The table below lists the maximum gap near the Fermi level and maximum atomic spin moment of 7 point defects in crystals that contain aluminium, calculated with PBE+D3(BJ) in SIESTA. All calculations were performed on structures that had been relaxed beforehand with PBE.

```
crystal    crystal structure                                      defect  max. gap near the Fermi level (eV)  max. spin moment of an atom (μB)
AlGaIn2N4                 Pm                Ga vacancy, cell of 31 atoms                               0.516                             0.578
AlGa3O6                   Cm  Ga vacancy (site 1 of 3), cell of 29 atoms                               2.451                             0.490
MgZnAl4O8              F-43m                Al vacancy, cell of 27 atoms                               3.591                             0.443
AlF3                    Cmcm   F vacancy (site 2 of 4), cell of 23 atoms                               4.700                             0.306
Al4GaN5                 C2/m            N interstitial, cell of 31 atoms                               2.721                             0.280
GaAlN2                    Cm   N vacancy (site 5 of 6), cell of 35 atoms                               2.367                             0.218
AlInS3                   R32                  Zn-doped, cell of 30 atoms                               1.375                             0.125
```

No crystal in the table exceeds the maximum gap near the Fermi level of the F vacancy in AlF3, which is 4.700 eV, and none falls below that of the Ga vacancy in AlGaIn2N4, which is 0.516 eV. No clear relation between the maximum gap near the Fermi level and the maximum atomic spin moment can be seen in this table.